The volume per atom and density shown here for 16 crystals that contain iridium are calculated values. VASP 6.6.1 was used, with PBE as the method. The mean atomic mass is derived from the formula of each crystal rather than calculated.

```
crystal	volume per atom (Å³)	density (g/cm³)	mean atomic mass (u)
PtIr3 (Cmmm)	14.8	21.7	193
IrMo (Pmma)	15.0	16.0	144
Ga3Ir4Si (Im-3m)	14.1	14.8	126
IrRu3 (Cu3Au type)	14.0	14.7	124
NbIrRu2 (Heusler)	15.2	13.3	122
IrH3 (R-3c)	7.0	11.6	49
AlIr (NiAs type)	15.9	11.4	110
Cd8Ni3Ir3 (C2/m)	17.8	11.0	118
Ir3O8 (Cmmm)	11.7	9.1	64
TiTa2IrO8 (Imm2)	11.6	8.7	61
LiAg3Ir2O6 (C2/m)	13.1	8.6	68
HfIrRu2O8 (Pmmm)	11.3	8.6	58
NiIr2Si6 (P-3m1)	14.9	7.6	68
Ni7IrSi6Ge2 (Pm)	12.9	7.4	57
TiIrMo2O8 (P2/m)	11.2	6.9	47
Al8Cu6IrRu (Cmmm)	13.5	6.9	56
```

A tendency can be seen for the mean atomic mass to be higher in crystals whose volume per atom is larger. This does not hold for every pair. Cd8Ni3Ir3 has a larger volume per atom than PtIr3 (17.8 Å³ against 14.8 Å³), but a lower mean atomic mass (118 u against 193 u). A mean volume per atom of 11.8 Å³ is found for the 5 crystals that contain oxygen, compared with 14.1 Å³ for the rest. The volume per atom of IrMo, 15.0 Å³, is close to that of NiIr2Si6, 14.9 Å³. The mean atomic mass, however, is 144 u for IrMo and 68 u for NiIr2Si6. The volume per atom of Cd8Ni3Ir3, 17.8 Å³, is the largest value in the table. At the other end, 7.0 Å³ is obtained for IrH3.